# Calculated density, maximum zone-centre phonon frequency without LO shift and minimum direct gap of crystals of three elements

We calculated the density, maximum zone-centre phonon frequency without LO shift and minimum direct gap of 18 crystals of three elements with PBEsol in the unnamed plane-wave code and give the results in the table.

| crystal | structure | density (g/cm³) | max. phonon at Γ, no LO shift (cm⁻¹) | minimum direct gap (eV) |
|---|---|---|---|---|
| Al2SbP | P-4m2 | 3.5 | 383.96 | 0.548 |
| Ag2PbO2 | I4_1/amd | 9.2 | 520.07 | 1.159 |
| ZrHf3O8 | Pmm2 | 9.5 | 687.73 | 4.475 |
| Sc2InN3 | P4/mmm | 5.9 | 621.84 | 0.281 |
| AlGa3P4 | P-43m | 3.7 | 429.61 | 1.519 |
| ScAlN2 | Pna2_1 | 3.5 | 733.23 | 2.558 |
| Na2NiO2 | Immm | 3.7 | 596.15 | 1.076 |
| LuTlSe2 | R-3m | 8.3 | 165.40 | 1.622 |
| Ba4MgO5 | I4/m | 5.9 | 367.00 | 2.187 |
| NbAsS4 | I-4 | 3.2 | 390.74 | 0.498 |
| LiTaO3 | P2_1/c | 6.5 | 919.87 | 4.036 |
| WMoO6 | P4/mmm | 5.7 | 992.85 | 0.213 |
| HfSnO4 | Pmma | 4.9 | 945.80 | 3.032 |
| Nb2Hg2O7 | Fd-3m | 8.1 | 860.56 | 0.992 |
| Ag2CO3 | P2_1/m | 6.2 | 1496.39 | 1.165 |
| HfRhP | half-Heusler | 10.1 | 255.92 | 0.980 |
| BaZrN2 | P4/nmm | 6.0 | 703.22 | 0.947 |
| Zn3HgS4 | P-4m2 | 5.3 | 319.78 | 1.099 |

No crystal here has a minimum direct gap above that of ZrHf3O8, which is 4.475 eV, and none has one below that of WMoO6, which is 0.213 eV. The minimum direct gaps do not follow the densities in any clear way in these data. Averaged over the 3 crystals that contain hafnium, the minimum direct gap is 2.829 eV. Over the rest it is 1.327 eV.